This table gives calculated change in volume per atom and distance to the site's neighbours for 17 chlorine-doped crystals. The calculations used GFN1-xTB and were run in tblite.

```
crystal   crystal structure                                                                 defect  change in volume (%)  mean distance to neighbours (Å)
WMoSe4                P-3m1                                             Cl-doped, cell of 36 atoms                   0.4                           2.8454
Ti5WC6                 C2/m                                             Cl-doped, cell of 36 atoms                   3.8                           2.3618
WMoSe2S2               P3m1   Cl-doped, +1.5% biaxial strain in the (0001) plane, cell of 24 atoms                   0.0                           2.5307
AlP             zinc blende                                             Cl-doped, cell of 54 atoms                   3.0                           2.7249
PtS                P4_2/mmc   Cl-doped, −0.75% biaxial strain in the (001) plane, cell of 32 atoms                   0.7                           2.4223
InAs            zinc blende                                             Cl-doped, cell of 32 atoms                   1.6                           2.7811
MoSeS                  C2/m                                             Cl-doped, cell of 24 atoms                   2.9                           2.8559
MoS2               P6_3/mmc   Cl-doped, +1.5% biaxial strain in the (0001) plane, cell of 24 atoms                   3.4                           2.8636
ZrSe2             CdI2 type  Cl-doped, +0.75% biaxial strain in the (0001) plane, cell of 27 atoms                   0.2                           2.7438
Nb3S4                P6_3/m                                             Cl-doped, cell of 28 atoms                   2.2                           2.7455
WSeS                 P6_3mc                                             Cl-doped, cell of 24 atoms                   0.2                           2.5918
NbMoS4                P-6m2                                             Cl-doped, cell of 24 atoms                   1.2                           2.5752
BeTe            zinc blende                                             Cl-doped, cell of 54 atoms                   0.5                           2.5970
BP                 wurtzite                                             Cl-doped, cell of 72 atoms                   1.3                           2.3221
InP               rock salt                                             Cl-doped, cell of 32 atoms                   1.1                           2.8413
WS2                P6_3/mmc     Cl-doped, +3% biaxial strain in the (0001) plane, cell of 24 atoms                   0.6                           2.6170
ZrW3S8                P-6m2                                             Cl-doped, cell of 36 atoms                   0.5                           2.6304
```

The range of change in volume per atom runs from 0.0 % for Cl-doped WMoSe2S2 up to 3.8 % for Cl-doped Ti5WC6. The distance to the site's neighbours and the change in volume per atom show no clear relation in this table. The distance to the site's neighbours of Cl-doped AlP (2.7249 Å) is close to that of Cl-doped ZrSe2 (2.7438 Å). Their change in volume per atom, however, differs clearly, at 3.0 % against 0.2 %.